For 10 crystals that contain sulfur we computed the minimum direct gaps with HSEsol in VASP, and the results are collected in the table. The crystal structures were relaxed beforehand with rev-vdW-DF2, a different method from the one used for these values. The mean atomic mass in the table is not a result of the calculations but follows directly from the formula.

```
crystal    structure  minimum direct gap (eV)  mean atomic mass (u)
Pb4TeSe2S       Pmm2                    0.536                143.30
W2SeS3        P2_1/m                    1.899                 90.47
WMoS4          P-6m2                    1.969                 68.01
GeSnS2        Pmn2_1                    1.566                 63.86
GaInS2            Cm                    2.523                 62.17
TiPtS4          P2/m                    1.125                 61.86
Ge2Sb2S5       P-3m1                    0.647                 61.01
ScGe2SbS5       P3m1                    1.080                 52.48
Sc2Ge2S5       P-3m1                    1.320                 43.94
TiS2       CdI2 type                    1.059                 37.33
```

We looked for a trend between the mean atomic mass and the minimum direct gap here and found none worth stating. GaInS2 and Ge2Sb2S5 have almost the same mean atomic mass, 62.17 u and 61.01 u, but their minimum direct gap differs clearly, 2.523 eV against 0.647 eV.